## Calculated work function, surface energy and band gap for films that contain rubidium

Listed below are 11 films that contain rubidium together with their work function, surface energy and band gap, each obtained from a PBEsol calculation in VASP.

| crystal | crystal structure | film | work function (eV) | surface energy (J/m²) | band gap (eV) |
|---|---|---|---|---|---|
| Rb4PCl(100) | Pmn2_1 | 5.3 Å | 1.76 | 0.122 | 0.0 |
| RbMnSb(100) | P4/nmm | 4.6 Å | 2.09 | 0.356 | 0.0 |
| Rb2SbCl6(111) | Fm-3m | 17.5 Å | 5.21 | 0.059 | 0.0 |
| RbMo3Te3(0001) | P6_3/m | 11.4 Å | 4.29 | 0.797 | 0.0 |
| Rb5Sr2Bi3(100) | I4/mmm | 8.8 Å | 2.32 | 0.315 | 0.0 |
| Rb2WCl6(111) | Fm-3m | 5.7 Å | 3.95 | 0.080 | 0.0 |
| RbFeS2(001) | C2/c | 7.2 Å | 4.42 | 0.566 | 0.0 |
| RbCuBr3(010) | Pbcn | 18.3 Å | 4.92 | 0.095 | 0.0 |
| CsRbPt3S4(110) | Fmm2 | 11.0 Å | 4.08 | 0.890 | 0.0 |
| RbSmTe2(11-20) | R-3m | 4.6 Å | 4.64 | 0.394 | 0.0 |
| CsRb(010) | P2_1/m | 8.4 Å | 2.21 | 0.080 | 0.0 |

Of the crystals listed, CsRbPt3S4(110) has the highest surface energy, at 0.890 J/m², and Rb2SbCl6(111) the lowest surface energy, at 0.059 J/m². Within this set, knowing the surface energy of a crystal says little about its work function. The 3 crystals that contain chlorine have a mean surface energy of 0.087 J/m², against 0.437 J/m² for the rest.